We ran r2SCAN calculations in VASP 6.6.1 for 9 crystals with the rutile structure, and the table shows the resulting longitudinal speed of sound, transverse speed of sound and lattice parameter c.

| crystal | longitudinal speed of sound (km/s) | transverse speed of sound (km/s) | c (Å) |
|---|---|---|---|
| MnF2 | 5.9 | 2.7 | 3.29 |
| CoF2 | 6.0 | 2.8 | 3.18 |
| FeF2 | 6.1 | 2.8 | 3.33 |
| NiF2 | 6.2 | 3.0 | 3.06 |
| SnO2 | 7.0 | 3.8 | 3.21 |
| MgF2 | 7.6 | 4.2 | 3.04 |
| NbO2 | 8.3 | 4.3 | 2.92 |
| MgH2 | 8.5 | 5.1 | 2.99 |
| SiO2 | 12.0 | 7.3 | 2.67 |

The lattice parameter c spans from 2.67 Å for SiO2 up to 3.33 Å for FeF2. As a rule of thumb for this set, the larger the lattice parameter c, the lower the transverse speed of sound, with some exceptions. One exception is FeF2. Its lattice parameter c is larger than that of MnF2 (3.33 Å against 3.29 Å), yet its transverse speed of sound is higher (2.8 km/s against 2.7 km/s). The 5 crystals that contain fluorine have a mean lattice parameter c of 3.18 Å. The others average 2.95 Å.